A table of maximum atomic spin moment, density of states near the Fermi level, defect formation energy and outward shift of the neighbours for nickel vacancies

Here we look at 7 nickel vacancies. For each of them the table gives the maximum atomic spin moment, density of states near the Fermi level, defect formation energy and outward shift of the neighbours, calculated with r2SCAN in VASP.

```
crystal,crystal structure,defect,max. spin moment of an atom (μB),DOS within 0.4 eV of the Fermi level (states/eV per atom),defect formation energy (eV),mean outward shift of neighbours (Å)
FeNiPt2,P4/mmm,"Ni vacancy, cell of 31 atoms",3.5,0.64,1.384,-0.016
CoNi3,Cmmm,"Ni vacancy (next to 2 Co and 10 Ni), cell of 31 atoms",2.0,1.03,1.597,-0.036
CoNi,R-3m,"Ni vacancy, cell of 31 atoms",1.9,1.02,1.710,-0.030
NiO,rock salt,"Ni vacancy, cell of 31 atoms",1.7,0.24,-0.770,0.179
Ni7Ag,Fm-3m,"Ni vacancy (next to 2 Ag and 10 Ni), cell of 31 atoms",0.8,1.17,1.147,-0.010
Ni,fcc,"Ni vacancy, cell of 26 atoms",0.8,1.15,1.548,-0.028
AlNi3,Cu3Au type,"Ni vacancy, cell of 31 atoms",0.4,0.69,1.878,-0.019
```

Crystals with a higher defect formation energy tend to have a smaller outward shift of the neighbours. The tendency is not without exceptions. Compare the Ni vacancy in AlNi3 with the Ni vacancy in CoNi3: the defect formation energy of the Ni vacancy in AlNi3, 1.878 eV, is higher than the 1.597 eV of the Ni vacancy in CoNi3, and yet the outward shift of the neighbours of the Ni vacancy in AlNi3, -0.019 Å, is larger than that of the Ni vacancy in CoNi3, -0.036 Å. Among the crystals in the table, the Ni vacancy in NiO has the largest outward shift of the neighbours (0.179 Å), and the Ni vacancy in CoNi3 has the smallest outward shift of the neighbours (-0.036 Å). All defects here carry no charge. Their energies are given for atoms exchanged with the pure elements.